## Calculated maximum atomic spin moment, change in volume per atom and maximum gap near the Fermi level of point defects in crystals that contain gallium

The table lists the maximum atomic spin moment, change in volume per atom and maximum gap near the Fermi level of 12 point defects in crystals that contain gallium, calculated with PBEsol in the unnamed plane-wave code.

```
crystal    crystal structure                                                                 defect  max. spin moment of an atom (μB)  change in volume (%)  max. gap near the Fermi level (eV)
ZnGa2S4                  I-4                                             Cl-doped, cell of 35 atoms                             0.183                   2.0                               1.792
AlGaCu2O4               C2/m  Cd-doped, +2.4% biaxial strain in the (10-10) plane, cell of 32 atoms                             0.082                   3.2                               0.902
GaN                 wurtzite                                                               5.56% Au                             0.475                   1.8                               0.788
GaInO3                  C2/m                                                                 25% Zn                             0.192                   1.1                               1.514
Li2AlGaO4             C222_1                                                               12.5% Ti                             0.400                   1.1                               3.846
Ga2CdS4                  I-4                                              P-doped, cell of 35 atoms                             0.339                   0.5                               1.212
GaCuO2                Pna2_1                                             Pb-doped, cell of 32 atoms                             0.226                   3.6                               0.477
AlGaO3                   R3c                                             Pb-doped, cell of 40 atoms                             0.122                   5.0                               1.989
NbGaO4                  P2/c                                             Mo-doped, cell of 48 atoms                             0.492                  -0.1                               2.449
Ga3AlN4                   Cm                                             Fe-doped, cell of 32 atoms                             3.399                   0.1                               0.609
GaP              zinc blende                                             Ta-doped, cell of 32 atoms                             0.805                   1.0                               0.740
GaAlSb2                  R3m                                             Ti-doped, cell of 28 atoms                             0.736                   0.6                               0.412
```

The maximum atomic spin moment of Fe-doped Ga3AlN4, 3.399 μB, is the largest in the table, and that of Cd-doped AlGaCu2O4, 0.082 μB, is the smallest. As a tendency, crystals whose change in volume per atom is larger have a smaller maximum atomic spin moment. A counterexample is GaN with 5.56% Au, whose change in volume per atom of 1.8 % is larger than the 0.5 % of P-doped Ga2CdS4, while its maximum atomic spin moment, 0.475 μB, is larger than the 0.339 μB found for P-doped Ga2CdS4. Also contrary to the tendency, Pb-doped GaCuO2 has a larger change in volume per atom than Cl-doped ZnGa2S4, 3.6 % compared with 2.0 %, while its maximum atomic spin moment, at 0.226 μB, is larger than the 0.183 μB found for Cl-doped ZnGa2S4.